The table below lists distance to the site's neighbours and change in volume per atom for 11 point defects in crystals that contain zinc, all calculated with MACE-MPA-0 in MACE 0.3.16.

```
crystal      crystal structure                                                              defect  mean distance to neighbours (Å)  change in volume (%)
Zn3Cd3Se2S4               P3m1                                          Bi-doped, cell of 36 atoms                             2.82                 1.402
Sr2ZnN2                 I4/mmm                                          Bi-doped, cell of 25 atoms                             2.80                -0.627
ZnS                     P6_3mc                                                            4.17% Pt                             2.39                 0.167
ZnCd3Te3Se                 R3m                                          Sb-doped, cell of 32 atoms                             2.71                 0.152
HfZn2GeO6                   R3                                          Nb-doped, cell of 40 atoms                             2.02                 2.249
ZnAl2O4                   Cmcm                                          Cu-doped, cell of 42 atoms                             2.19                 0.338
TiZnPd2                 P4/mmm                                                              25% Mn                             2.76                -0.175
K4ZnP2                    R-3m  Ga-doped, +3% biaxial strain in the (0001) plane, cell of 28 atoms                             2.19                 0.193
MgZnAl4O8                F-43m                                          Si-doped, cell of 28 atoms                             1.83                -1.192
V2Zn3O8                   Cmce                                          Li-doped, cell of 26 atoms                             2.19                -0.862
Zn2SiSnO6               P2_1/c                                          Ga-doped, cell of 40 atoms                             1.97                 2.231
```

The largest change in volume per atom in the table belongs to Nb-doped HfZn2GeO6, at 2.249 %, and the smallest to Si-doped MgZnAl4O8, at -1.192 %. Knowing the change in volume per atom of a crystal here tells you little about its distance to the site's neighbours.